For this table we took 15 point defects in crystals that contain nitrogen and ran PBEsol calculations in the unnamed plane-wave code to get their density of states near the Fermi level and distance to the site's neighbours.

```
crystal    crystal structure                                           defect  DOS within 0.4 eV of the Fermi level (states/eV per atom)  mean distance to neighbours (Å)
WN                   WC type                        H-doped, cell of 36 atoms                                                      0.447                             2.18
W3Mo2N5                   Cm                       Cr-doped, cell of 30 atoms                                                      0.515                             2.18
ZrTi4N5                 R-3m                                            20% B                                                      0.373                             2.20
HfN                rock salt                       Re-doped, cell of 32 atoms                                                      0.312                             2.24
Zr3WMo2N6                 R3                                         11.1% Hf                                                      0.262                             2.25
CrMoCN                 P-6m2                       Si-doped, cell of 32 atoms                                                      0.426                             2.26
ZrN                     Immm  6.25% Hf, +3% biaxial strain in the (110) plane                                                      0.317                             2.27
TiN                rock salt                        S-doped, cell of 32 atoms                                                      0.402                             2.31
Ga2AsN                   R3m                       Si-doped, cell of 28 atoms                                                      0.164                             2.32
Zr2HfN3                P-3m1                        O-doped, cell of 24 atoms                                                      0.312                             2.32
Ti2CrN3                 Immm                                           25% Bi                                                      0.409                             2.34
Ta2Mo2CN               I-4m2                       Sb-doped, cell of 30 atoms                                                      0.487                             2.37
Hf3Nb5N8                Pmm2                       As-doped, cell of 32 atoms                                                      0.323                             2.41
Zr2HfTiN4               P2/m                                          6.25% S                                                      0.370                             2.41
Hf4Ti3N7                R-3m                                          14.3% P                                                      0.381                             2.55
```

Looking down the density of states near the Fermi level column, Cr-doped W3Mo2N5 came out on top with 0.515 states/eV per atom, while Si-doped Ga2AsN was at the other end with 0.164 states/eV per atom. Put side by side, distance to the site's neighbours and density of states near the Fermi level showed no clear relation for these crystals.